Change in volume per atom and distance to the site's neighbours of point defects in crystals that contain tungsten

Calculations with PET-MAD-S 1.6 in UPET were carried out for 10 point defects in crystals that contain tungsten, and the resulting change in volume per atom and distance to the site's neighbours are collected in the table.

<table>
<tr><th>crystal</th><th>crystal structure</th><th>defect</th><th>change in volume (%)</th><th>mean distance to neighbours (Å)</th></tr>
<tr><td>W</td><td>bcc</td><td>Hf-doped, cell of 32 atoms</td><td>0.8</td><td>2.789</td></tr>
<tr><td>TiW7</td><td>Cmmm</td><td>7.14% Ta</td><td>0.7</td><td>2.771</td></tr>
<tr><td>VW</td><td>Cmmm</td><td>12.5% Ti</td><td>1.1</td><td>2.720</td></tr>
<tr><td>W6MoN7</td><td>P-6m2</td><td>4.76% Cl</td><td>3.3</td><td>2.478</td></tr>
<tr><td>CaWO4</td><td>I4_1/a</td><td>S-doped, cell of 24 atoms</td><td>5.6</td><td>2.204</td></tr>
<tr><td>Hf2Nb3WN6</td><td>P3m1</td><td>8.33% Ta</td><td>0.0</td><td>2.189</td></tr>
<tr><td>TaWC</td><td>P3m1</td><td>B-doped, cell of 27 atoms</td><td>0.3</td><td>2.178</td></tr>
<tr><td>WSiC2</td><td>P3m1</td><td>16.7% Sc</td><td>2.3</td><td>2.130</td></tr>
<tr><td>W3MoO12</td><td>P4</td><td>4.17% F</td><td>−0.2</td><td>1.964</td></tr>
<tr><td>WO3</td><td>Im-3</td><td>Nb-doped, cell of 32 atoms</td><td>4.4</td><td>1.946</td></tr>
</table>

The smallest distance to the site's neighbours is obtained for Nb-doped WO3 (1.946 Å) and the largest distance to the site's neighbours for Hf-doped W (2.789 Å). No consistent tendency linking change in volume per atom to distance to the site's neighbours can be made out from these data. A mean distance to the site's neighbours of 2.038 Å is obtained for the 3 crystals that contain oxygen, compared with 2.465 Å for the others.